## Calculated maximum gap near the Fermi level and maximum shift of a host atom for point defects in crystals that contain silicon

Calculated maximum gap near the Fermi level and maximum shift of a host atom of 10 point defects in crystals that contain silicon (PBE, GPAW 26.7.0).

```
crystal,crystal structure,defect,max. gap near the Fermi level (eV),max. shift of a host atom (Å)
SiC,P6_3mc,"C-on-Si antisite (site 3 of 3), cell of 48 atoms",1.94,0.22
Si13Ge3,Cm,"H interstitial, cell of 33 atoms",0.39,0.45
Si2SnC3,Cm,"Sn vacancy (site 2 of 2), cell of 23 atoms",0.38,0.24
Si3Ge3N8,R-3m,"Ge vacancy (4-fold site), cell of 27 atoms",2.16,0.20
Si5GeN8,Pm,"N vacancy (site 2 of 8), cell of 27 atoms",1.40,0.20
SiGe3O8,P2/m,"Si-on-Ge antisite (site 1 of 2), cell of 48 atoms",1.80,0.09
Si,Cmcm,"Li interstitial, cell of 37 atoms",0.45,0.05
SiGe,Pm,"Si-on-Ge antisite (site 8 of 8), cell of 32 atoms",0.39,0.05
SiGeO4,C222_1,"Si vacancy, cell of 23 atoms",2.23,0.54
Si2GeO6,C2,"Si-on-Ge antisite, cell of 36 atoms",4.57,0.17
```

Maximum shift of a host atom and maximum gap near the Fermi level show no clear relation in this table.